### Selected films with (100) faces that contain oxygen: calculated electron affinity, mean nearest-neighbour distance and band gap

For each of 17 films with (100) faces that contain oxygen, the table gives the electron affinity, mean nearest-neighbour distance and band gap as calculated with PBE in Quantum ESPRESSO 7.5.

| crystal | crystal structure | film | electron affinity (eV) | mean nearest-neighbour distance (Å) | band gap (eV) |
|---|---|---|---|---|---|
| Na4ZrCO6(100) | C2 | 9.3 Å | 1.506 | 1.83 | 2.8 |
| LaAl2BiO6(100) | I-42m | 5.4 Å | 1.730 | 1.92 | 3.4 |
| MgO(100) | P4_2/mnm | 5.6 Å | 1.916 | 1.88 | 3.8 |
| ScGaO3(100) | C2/m | 12.7 Å | 3.043 | 1.90 | 3.4 |
| ZrTiO4(100) | I-4m2 | 3.9 Å | 3.610 | 1.91 | 3.6 |
| Si3SO5(100) | – | 13 Å, S at the surface | 3.704 | 1.81 | 0.7 |
| YTaO4(100) | P2_1 | 15.5 Å | 3.711 | 2.02 | 3.0 |
| Sr2TiSnO6(100) | I4/m | 8.5 Å | 3.725 | 2.05 | 2.4 |
| AlGaO3(100) | C2/m | 5.9 Å | 3.847 | 1.86 | 3.0 |
| ZrO2(100) | – | 7 Å, O at the surface | 3.902 | 2.03 | 3.5 |
| ScInO3(100) | C2/m | 11.5 Å | 4.229 | 2.09 | 2.4 |
| Zn2CdO3(100) | C2 | 5.1 Å | 4.388 | 1.96 | 1.0 |
| TaSi2BiO8(100) | I-4m2 | 3.4 Å | 4.807 | 1.72 | 1.8 |
| CdSiO3(100) | C2/m | 13.5 Å | 4.855 | 1.76 | 2.1 |
| Ga2O3(100) | C2/m | 12.1 Å | 4.994 | 1.89 | 2.0 |
| Zr3Se2O4(100) | – | 7 Å, Se at the surface | 5.186 | 2.18 | 0.2 |
| HfSnO4(100) | P-42_1m | 7.3 Å | 5.463 | 2.02 | 2.3 |

Zr3Se2O4(100) has the largest mean nearest-neighbour distance in the table, 2.18 Å. The smallest is that of TaSi2BiO8(100), 1.72 Å. The electron affinity does not follow the mean nearest-neighbour distance in any consistent way here.